### Results for crystals of space group P-43m: estimated Vickers hardness and lattice parameter a

For 7 crystals of space group P-43m, the estimated Vickers hardness and lattice parameter a were calculated with r2SCAN+D3(BJ) using VASP, and the results are collected in the table below.

| crystal | estimated Vickers hardness (GPa) | a (Å) |
|---|---|---|
| Ga3AlN4 | 17.44 | 4.459 |
| Al4PN3 | 14.50 | 4.634 |
| Al4As3P | 7.11 | 5.600 |
| AlIn3N4 | 10.22 | 4.822 |
| Al4Sb3P | 5.50 | 5.973 |
| Al4SbAs3 | 6.27 | 5.779 |
| Al4Sb3As | 5.30 | 6.028 |

Ordering the crystals by estimated Vickers hardness gives exactly the reverse of the sequence obtained by ordering them by lattice parameter a.